### Minimum optical phonon frequency, density, volume per atom and maximum zone-centre phonon frequency without LO shift in crystals that contain copper, computed values

Below are 13 crystals that contain copper. We calculated their minimum optical phonon frequency, density, volume per atom and maximum zone-centre phonon frequency without LO shift with PBEsol, using VASP 6.6.1.

```
crystal,structure,min. optical phonon at Γ (cm⁻¹),density (g/cm³),volume per atom (Å³),"max. phonon at Γ, no LO shift (cm⁻¹)"
CuIr,P-3m1,77.81,16.3,13.05,249.40
CuAuSn,I4/mmm,36.79,11.8,17.74,180.81
CuPd2,I4/mmm,128.91,11.3,13.53,227.41
InCu2Ag,F-43m,115.86,9.6,15.16,176.39
Co3Cu5,Im-3m,-83.01,9.3,10.98,290.04
Cu3AuO2,R-3m,65.66,8.5,13.73,656.86
Ni2CuSi,Heusler,196.97,8.1,10.71,303.01
AlCoCu2,P4/mmm,175.83,7.7,11.42,326.59
Al2Co2Cu,I4/mmm,135.95,6.6,11.83,317.50
Al3Cu2Ru,P4/mmm,121.39,6.6,13.04,398.13
GaCuO2,P6_3/mmc,54.26,6.3,10.94,748.86
CdCu2SiSe4,I-42m,42.58,5.5,22.00,401.63
Al5Cu,P-3m1,12.54,3.6,15.31,322.99
```

The maximum zone-centre phonon frequency without LO shift spans from 176.39 cm⁻¹ for InCu2Ag to 748.86 cm⁻¹ for GaCuO2. Crystals with a higher density tend to have a lower maximum zone-centre phonon frequency without LO shift. Compare Cu3AuO2 (density 8.5 g/cm³, maximum zone-centre phonon frequency without LO shift 656.86 cm⁻¹) with Al5Cu (density 3.6 g/cm³, maximum zone-centre phonon frequency without LO shift 322.99 cm⁻¹). Cu3AuO2 has the higher density, yet the higher maximum zone-centre phonon frequency without LO shift.

Check the table for negative frequencies. Each one is an imaginary frequency. When you find one, the structure is not stable in this form.